**Band gap, density and volume per atom of crystals that contain lead**

For 10 crystals that contain lead, the band gap, density and volume per atom given below were obtained from PBE calculations performed in the unnamed code.

| crystal | structure | band gap (eV) | density (g/cm³) | volume per atom (Å³) |
|---|---|---|---|---|
| ZrPb2O4 | Cmce | 2.19 | 8.37 | 16.2 |
| PbC | Cmmm | 0.00 | 10.43 | 17.4 |
| PbO | P-3m1 | 0.18 | 10.29 | 18.0 |
| PbF | R-3m | 0.00 | 9.09 | 20.7 |
| Pb3O | Fm-3m | 0.00 | 10.74 | 24.6 |
| AgPb2 | I4/mmm | 0.00 | 10.73 | 26.9 |
| PbSb3 | P6_3/mmc | 0.00 | 8.23 | 28.9 |
| SnPb5Se6 | P-3m1 | 0.26 | 7.58 | 29.7 |
| Pb4TeSe3 | I4/mmm | 0.29 | 7.87 | 31.5 |
| PbS | P6_3/mmc | 1.45 | 6.02 | 33.0 |

A larger band gap generally goes with a lower density in this set. Comparing ZrPb2O4 with SnPb5Se6 gives a counterexample. The band gap of ZrPb2O4 (2.19 eV) exceeds that of SnPb5Se6 (0.26 eV), while the density of ZrPb2O4 (8.37 g/cm³) is higher than that of SnPb5Se6 (7.58 g/cm³).

With PBE, calculated volumes generally exceed measured values slightly, which makes the densities slightly too low.